The table lists bulk modulus and volume per atom for 11 crystals of space group Fmm2. All values were calculated with EAM in LAMMPS 22 Jul 2025.

| crystal | bulk modulus (GPa) | volume per atom (Å³) |
|---|---|---|
| Fe2Co3Ni2Pt | 187.53 | 11.228 |
| Fe4Co6NiPt | 166.47 | 11.375 |
| CoNi12PdPt2 | 184.98 | 11.433 |
| Fe2CoNi2Pt3 | 213.94 | 11.945 |
| Ni3Au2Pd2Pt | 165.90 | 13.990 |
| Al3Cu2Pt | 84.20 | 14.716 |
| NiAu2Pd2Pt3 | 216.48 | 14.935 |
| W4Mo3 | 293.43 | 15.809 |
| TaW2Mo2 | 267.40 | 16.122 |
| TaW3Mo | 275.70 | 16.172 |
| Ta2W2Mo | 249.86 | 16.582 |

In most cases, the crystal with the larger volume per atom also has the higher bulk modulus. Compare Al3Cu2Pt with Fe2Co3Ni2Pt. The volume per atom is 14.716 Å³ for Al3Cu2Pt and 11.228 Å³ for Fe2Co3Ni2Pt. The bulk modulus is 84.20 GPa for Al3Cu2Pt and 187.53 GPa for Fe2Co3Ni2Pt, so Al3Cu2Pt has the lower bulk modulus despite its larger volume per atom. Another case is Ta2W2Mo compared with W4Mo3. Ta2W2Mo has the larger volume per atom of the two, 16.582 Å³, while W4Mo3 has 15.809 Å³. However, the bulk modulus of Ta2W2Mo is 249.86 GPa, which is lower than the value for W4Mo3, 293.43 GPa. Of all crystals listed, Ta2W2Mo has the largest volume per atom (16.582 Å³) and Fe2Co3Ni2Pt the smallest (11.228 Å³). Of the crystals listed, 4 contain cobalt. Their mean volume per atom is 11.495 Å³, against 15.475 Å³ for the others.